### Crystals of space group C2/m: density and mean nearest-neighbour distance

Listed below are 11 crystals of space group C2/m with their density and mean nearest-neighbour distance. These are calculated values, obtained with PET-MAD-S 1.6 in UPET. I should add that the mean atomic mass comes from the formula, not from the calculations.

```
crystal    density (g/cm³)  mean nearest-neighbour distance (Å)  mean atomic mass (u)
SiGe                 3.910                                 2.38                    50
Sc2O3                4.131                                 2.07                    28
Sc3Ga2N5             5.370                                 2.12                    34
LuNbO4               6.228                                 1.96                    55
CdCu2SnO4            6.281                                 1.92                    53
AlWO4                7.676                                 1.90                    46
CdPb3Se4             7.832                                 2.94                   131
Ni3Te4               7.926                                 2.61                    98
Al2WMo               9.142                                 2.69                    83
W2Mo3               13.706                                 2.74                   131
TaW7                18.851                                 2.74                   183
```

Of the crystals in the table, CdPb3Se4 has the largest mean nearest-neighbour distance, at 2.94 Å, and AlWO4 has the smallest mean nearest-neighbour distance, at 1.90 Å. Crystals with a larger mean nearest-neighbour distance tend, on the whole, to have a higher mean atomic mass as well. For Sc3Ga2N5 and CdCu2SnO4 the tendency is reversed. The mean nearest-neighbour distance is 2.12 Å for Sc3Ga2N5 and 1.92 Å for CdCu2SnO4, while the mean atomic mass is 34 u and 53 u, so that the mean atomic mass of Sc3Ga2N5 is lower despite its larger mean nearest-neighbour distance.